### Mean nearest-neighbour distance, formation energy and density for crystals of space group Pnma

This table holds mean nearest-neighbour distance, formation energy and density of 6 crystals of space group Pnma. None of it is measured. I calculated everything with vdW-DF-cx in SIESTA 5.4.2.

```
crystal,mean nearest-neighbour distance (Å),formation energy (eV/atom),density (g/cm³)
ZrSi,2.6027,-1.011,5.66
NiGe,2.3481,-0.276,8.06
TiNiGe,2.4427,-0.703,7.19
PbZrO3,2.1985,-2.720,8.13
PtGe,2.5218,-0.417,13.35
GeSe,2.6199,-0.295,5.32
```

A higher density tends to go with a smaller mean nearest-neighbour distance, though not in every case. Compare PtGe and NiGe. The density of PtGe is higher (13.35 g/cm³ against 8.06 g/cm³), but its mean nearest-neighbour distance, 2.5218 Å, is larger than that of NiGe, 2.3481 Å. Of all entries, GeSe has the largest mean nearest-neighbour distance (2.6199 Å) and PbZrO3 the smallest (2.1985 Å).